# Basal-plane Drude plasma energy, electron mean free path at 300 K and electron–phonon coupling constant: crystals of space group P6/mmm

Here are 7 crystals of space group P6/mmm. The basal-plane Drude plasma energy, electron mean free path at 300 K and electron–phonon coupling constant in each row come from PBEsol calculations run in the unnamed code.

```
crystal   basal-plane Drude plasma energy (eV)  electron mean free path at 300 K (nm)  electron–phonon coupling λ
TiB2                                      3.69                                  41.18                        0.11
ScB2                                      5.81                                  13.80                        0.30
In2Ni3Sn                                  3.66                                  14.01                        0.19
MgCu2                                     8.66                                  13.93                        0.38
KAu2                                      5.29                                  18.20                        0.27
ZrB2                                      4.53                                  50.82                        0.11
HfB2                                      4.82                                  48.64                        0.12
```

Crystals with a larger electron–phonon coupling constant mostly have a higher basal-plane Drude plasma energy too. Compare In2Ni3Sn and ZrB2. The electron–phonon coupling constant of In2Ni3Sn is larger, 0.19 against 0.11, but its basal-plane Drude plasma energy is lower: 3.66 eV against 4.53 eV. Swapping one element for the next one down its group raises the basal-plane Drude plasma energy each time: TiB2 3.69 eV, ZrB2 4.53 eV, HfB2 4.82 eV.